Results for crystals that contain lead, Debye temperature, elastic constant C33, elastic constant C44 and density

For 12 crystals that contain lead, Debye temperature, elastic constant C33, elastic constant C44 and density were computed with PBE, using the unnamed plane-wave code, and are collected below.

| crystal | structure | elastic Debye temperature (K) | C33 (GPa) | C44 (GPa) | density (g/cm³) |
|---|---|---|---|---|---|
| HfPbO3 | P4/mbm | 395 | 321.7 | 78.53 | 10.1 |
| ZrTiPb2O6 | P4/mmm | 450 | 281.3 | 76.98 | 7.9 |
| Be3PbO4 | P-62c | 509 | 256.5 | 47.67 | 5.8 |
| Ba2TiPbO6 | P4mm | 405 | 123.4 | 64.62 | 7.0 |
| NiRhPb4 | I422 | 177 | 115.1 | 20.93 | 12.1 |
| SnPb2S3 | P-3m1 | 239 | 80.1 | 43.43 | 6.6 |
| Ni3SnPbS2 | R-3m | 238 | 75.1 | 37.21 | 7.6 |
| Pb2SeS | R-3m | 209 | 74.2 | 41.23 | 7.6 |
| Pb3Te2S | P-3m1 | 186 | 62.2 | 38.46 | 7.8 |
| Ti2SnPb3O9 | P4mm | 283 | 50.6 | 20.92 | 7.5 |
| ZrTi2Pb3O9 | P4mm | 283 | 37.6 | 27.22 | 7.3 |
| ZrTiPb2O6 | I4mm | 239 | 27.1 | 28.17 | 7.4 |

Sorting by elastic constant C33 roughly sorts by elastic constant C44 as well, with a higher elastic constant C33 usually meaning a higher elastic constant C44. Not every pair follows the tendency. The elastic constant C33 of NiRhPb4 is higher than that of Pb3Te2S (115.1 GPa versus 62.2 GPa), while its elastic constant C44 of 20.93 GPa is lower than the 38.46 GPa of Pb3Te2S. At the top of the range sits HfPbO3, with an elastic constant C44 of 78.53 GPa. Ti2SnPb3O9 is at the bottom with 20.92 GPa. Slightly too large volumes, and hence slightly too low densities, are usual for PBE. These calculations do not show whether all of these crystals can be made. Some exist only on paper.